For 9 point defects in crystals that contain iron, the defect formation energy, maximum atomic spin moment and maximum shift of a host atom listed in the table are results of calculations carried out with the unnamed code at the PBEsol level.

```
crystal     crystal structure                                                                               defect  defect formation energy (eV)  max. spin moment of an atom (μB)  max. shift of a host atom (Å)
Ba2NbFeO6              P4/mmm                                                    Cu interstitial, cell of 31 atoms                          4.04                             3.143                           0.46
FeCo                CsCl type                                                     B interstitial, cell of 33 atoms                          1.08                             2.705                           0.40
FeSb2                  I4/mcm                                                  Fe-on-Sb antisite, cell of 24 atoms                          0.84                             2.899                           0.22
Li2FeCl4                 Cmmm                                                         Li vacancy, cell of 27 atoms                          2.23                             3.529                           0.14
MnFeNiPt                 P4mm                                                         Ni vacancy, cell of 31 atoms                          1.86                             3.431                           0.10
FeNi4Pd2Pt               Pmm2  Ni vacancy (site 4 of 4), −0.5% biaxial strain in the (010) plane, cell of 31 atoms                          1.57                             2.962                           0.07
FeNiP                   P-62m                                                  Fe-on-Ni antisite, cell of 27 atoms                         −0.01                             1.557                           0.04
MnFeCoNi5              P4/mmm                          Co-on-Ni antisite (next to 4 Mn and 8 Ni), cell of 32 atoms                          0.29                             2.973                           0.01
MnFe6Co                  Amm2                                    Co-on-Fe antisite (site 4 of 4), cell of 32 atoms                          0.15                             2.332                           0.01
```

In most of these crystals a higher defect formation energy is matched by a larger maximum atomic spin moment, although this holds as a tendency rather than a rule. A counterexample is provided by the B interstitial in FeCo, whose defect formation energy is higher than that of the Co-on-Ni antisite in MnFeCoNi5 (1.08 eV against 0.29 eV) while its maximum atomic spin moment is smaller (2.705 μB against 2.973 μB).

The defect energies are for neutral defects, with atoms exchanged with the pure elements.